**Volume per atom, density and lattice parameter c for a set of crystals of space group R-3c that contain chlorine**

Here we list volume per atom, density and lattice parameter c for 6 crystals of space group R-3c that contain chlorine. The calculations used PET-OMAD-S and were run in UPET.

| crystal | volume per atom (Å³) | density (g/cm³) | c (Å) |
|---|---|---|---|
| AlCl3 | 20.02 | 2.76 | 15.888 |
| GaCl3 | 20.87 | 3.50 | 16.122 |
| Cs6Cl4O | 37.25 | 3.87 | 16.513 |
| In5Cl9 | 26.96 | 3.93 | 17.416 |
| Cu2Cl3 | 17.40 | 4.46 | 16.696 |
| Au2Cl3 | 21.95 | 7.57 | 17.933 |

- In most cases, the lattice parameter c is larger where the density is higher. This is a tendency, not a rule.
- The trend does not hold for Cu2Cl3 and In5Cl9. Density: 4.46 g/cm³ for Cu2Cl3, 3.93 g/cm³ for In5Cl9. Lattice parameter c: 16.696 Å for Cu2Cl3, 17.416 Å for In5Cl9. So Cu2Cl3 has the higher density, but its lattice parameter c is smaller.
- The largest lattice parameter c belongs to Au2Cl3 (17.933 Å). The smallest lattice parameter c belongs to AlCl3 (15.888 Å).